The table below lists the Fermi velocity and volume per atom of 7 crystals of the CsCl type that contain silicon, calculated with PBE in GPAW 26.7.0.

```
crystal  mean Fermi velocity (×10⁵ m/s)  volume per atom (Å³)
NaSi                              11.19                20.454
PtSi                               9.20                14.641
PdSi                               8.58                14.434
IrSi                               3.45                13.550
OsSi                               8.69                12.943
CoSi                               2.51                10.887
FeSi                               2.48                10.643
```

The volume per atom ranges from 10.643 Å³ for FeSi to 20.454 Å³ for NaSi. Crystals with a higher Fermi velocity tend to have a larger volume per atom as well, although the relation is not strict. A counterexample is provided by OsSi and PdSi. The former has the higher Fermi velocity, 8.69 ×10⁵ m/s as opposed to 8.58 ×10⁵ m/s, but the smaller volume per atom, 12.943 Å³ as opposed to 14.434 Å³.